I've put the maximum shift of a host atom and outward shift of the neighbours of 11 point defects in crystals that contain hafnium into the table below. The figures come from MACE-MPA-0+D3(BJ) calculations run in MACE 0.3.16.

```
crystal     crystal structure                                             defect  max. shift of a host atom (Å)  mean outward shift of neighbours (Å)
HfPtS4                   C2/m                       Hf vacancy, cell of 35 atoms                          0.803                                  -0.4
ZrHf3O8                 I-42m  Zr-on-Hf antisite (site 2 of 2), cell of 24 atoms                          0.032                                   0.0
ZrHfO4                  P-4m2         O vacancy (next to 2 Zr), cell of 23 atoms                          0.110                                   0.0
BaSrHfTiO6              F-43m                       Ba vacancy, cell of 39 atoms                          0.083                                   0.1
HfSnS4                  P-3m1         S vacancy (next to 3 Sn), cell of 23 atoms                          0.625                                   0.0
ZrHf2SnO8                Pmmm         O vacancy (next to 3 Hf), cell of 23 atoms                          0.193                                   0.1
HfTiO4                   P2_1                Ti-on-Hf antisite, cell of 24 atoms                          0.127                                  -0.1
Zr3HfO8                  Pmm2          O vacancy (site 1 of 6), cell of 23 atoms                          0.194                                   0.1
HfSiO4                   Cmmm                       Si vacancy, cell of 23 atoms                          0.447                                   0.3
ZrHf2SeS5                P3m1  Zr-on-Hf antisite (next to 6 S), cell of 36 atoms                          0.023                                   0.0
Zr2Hf3Se10              P-3m1                       Zr vacancy, cell of 44 atoms                          0.231                                  -0.2
```

I can't see any clear relation between maximum shift of a host atom and outward shift of the neighbours in this table. If you take the 3 crystals that contain sulfur, their mean maximum shift of a host atom comes to 0.484 Å, against 0.177 Å for the remainder. The Hf vacancy in HfPtS4 has the largest maximum shift of a host atom in the table, at 0.803 Å, and the Zr-on-Hf antisite in ZrHf2SeS5 the smallest, at 0.023 Å.